## A table of density, formation energy and volume per atom for crystals of space group Pm

Using PBE in CP2K 2026.2, we obtained the density, formation energy and volume per atom of 12 crystals of space group Pm. The table shows them.

```
crystal	density (g/cm³)	formation energy (eV/atom)	volume per atom (Å³)
Zr2Ta3NbSn2	10.8	-0.056	20.206
Al5Co2Cu	4.9	-0.227	13.320
AlGaTl4Sb6	6.3	0.050	36.267
ZrHf4TiN4	11.1	-1.573	13.580
WSnO5	6.6	-1.716	13.822
NiPt3Si3Ge	11.0	-0.552	15.083
PdPt3Si3Ge	11.2	-0.572	15.743
Al4Pt3Ir	11.9	-0.856	15.415
Hf5Ti5Nb2	9.3	0.026	19.656
HfWSi2O8	7.6	-2.494	9.918
Ni3Pd2PtSiGe2	10.1	-0.422	13.854
Si4GeSnP8	3.0	0.101	21.904
```

In most cases, a larger volume per atom goes with a higher formation energy. An exception is Al4Pt3Ir. Its volume per atom of 15.415 Å³ is larger than the 13.320 Å³ of Al5Co2Cu. Its formation energy of −0.856 eV/atom is lower than the −0.227 eV/atom of Al5Co2Cu.